Listed below are the density, bulk modulus and minimum optical phonon frequency of 7 crystals of space group Fm-3m. All values were calculated with PET-OMat-S in UPET.

```
crystal    density (g/cm³)  bulk modulus (GPa)  min. optical phonon at Γ (cm⁻¹)
NiAu7                 17.5                 141                               33
FeW3                  17.0                 241                              130
AlAg7                  9.3                  91                               37
MnFeCo6                8.7                 106                              107
AlFe6BiN2              8.5                  89                               64
Na2NiF6                3.2                  29                             -103
K6MnCl8                1.9                  16                               56
```

Where the density is higher, the bulk modulus is mostly higher as well. Compared with FeW3, NiAu7 has the higher density (17.5 g/cm³ against 17.0 g/cm³), yet its bulk modulus is lower, at 141 GPa against 241 GPa. The mean bulk modulus is 145 GPa for the 3 crystals that contain iron and 69 GPa for the others. Where a frequency is negative, it stands for an imaginary mode, and the structure is then not stable in this form.